A table of crystals that contain tantalum with their volume per atom, density and Fermi velocity

The table lists 16 crystals that contain tantalum with their volume per atom, density and Fermi velocity, calculated with PBE in GPAW.

| crystal | structure | volume per atom (Å³) | density (g/cm³) | mean Fermi velocity (×10⁵ m/s) |
|---|---|---|---|---|
| TaNbMo | I4mm | 17.26 | 11.9 | 5.0 |
| TaIr | P4/mmm | 16.10 | 19.2 | 6.3 |
| TaNbPC | P-6m2 | 16.52 | 8.0 | 4.8 |
| TiTaC2 | P4/mmm | 10.75 | 9.8 | 6.7 |
| TaSnPbC | Pmm2 | 24.33 | 8.9 | 4.9 |
| TiTaAlC | R3m | 14.33 | 7.8 | 3.6 |
| TaAl3 | Imm2 | 16.45 | 6.6 | 6.6 |
| TiTaGe2 | P4/mmm | 16.41 | 9.5 | 4.0 |
| TaN | zinc blende | 13.49 | 12.0 | 4.0 |
| TaAlCoRu | P4mm | 14.11 | 10.8 | 2.8 |
| TaB | rock salt | 12.17 | 13.1 | 6.1 |
| Ta2SiC | R-3m | 14.17 | 11.8 | 5.1 |
| ZrTaCN | R3m | 11.71 | 10.6 | 7.4 |
| Ta2Mo | I4/mmm | 17.32 | 14.6 | 4.8 |
| TaCrN2 | Pmm2 | 9.64 | 11.2 | 2.5 |
| TaAgRu2 | Heusler | 15.66 | 13.0 | 2.9 |

Among these crystals, TaCrN2 has the lowest Fermi velocity, 2.5 ×10⁵ m/s, while that of ZrTaCN is highest, 7.4 ×10⁵ m/s. The Fermi velocity does not follow the density in any clear way here. With densities of 10.8 g/cm³ and 10.6 g/cm³, TaAlCoRu and ZrTaCN are almost equal in this respect. Their Fermi velocities, 2.8 ×10⁵ m/s and 7.4 ×10⁵ m/s, are not.